For 7 point defects in crystals that contain aluminium, the maximum gap near the Fermi level, defect formation energy, maximum shift of a host atom and maximum atomic spin moment were calculated at the PBE level in VASP 6.6.1. The results are tabulated below.

| crystal | crystal structure | defect | max. gap near the Fermi level (eV) | defect formation energy (eV) | max. shift of a host atom (Å) | max. spin moment of an atom (μB) |
|---|---|---|---|---|---|---|
| Al5GaN6 | Cm | Al vacancy (site 4 of 5), cell of 35 atoms | 2.644 | 9.011 | 0.22 | 0.42 |
| Al3Ga2InN6 | Cm | Al vacancy (site 2 of 3), cell of 23 atoms | 0.941 | 8.776 | 0.25 | 0.48 |
| Al4As3P | Pmm2 | P vacancy, cell of 31 atoms | 0.702 | 4.261 | 0.29 | 0.07 |
| Al2GaInN4 | P-42m | Ga vacancy, cell of 31 atoms | 1.157 | 6.641 | 0.29 | 0.41 |
| AlInO3 | R3c | Al vacancy, cell of 39 atoms | 2.237 | 11.699 | 0.30 | 0.32 |
| Al2SiO5 | Pnnm | Al vacancy (6-fold site), cell of 31 atoms | 4.201 | 11.907 | 0.39 | 0.64 |
| Cr4AlCuS8 | F-43m | C interstitial, cell of 29 atoms | 0.327 | 3.462 | 0.90 | 2.90 |

The upper end of the maximum gap near the Fermi level range was 4.201 eV, for the Al vacancy in Al2SiO5. The lower end was 0.327 eV, for the C interstitial in Cr4AlCuS8. A larger maximum gap near the Fermi level mostly went together with a higher defect formation energy. The Al vacancy in Al5GaN6 and the Al vacancy in AlInO3 went against this trend. The Al vacancy in Al5GaN6 had the larger maximum gap near the Fermi level of the two (2.644 eV against 2.237 eV), yet its defect formation energy was lower: 9.011 eV against 11.699 eV.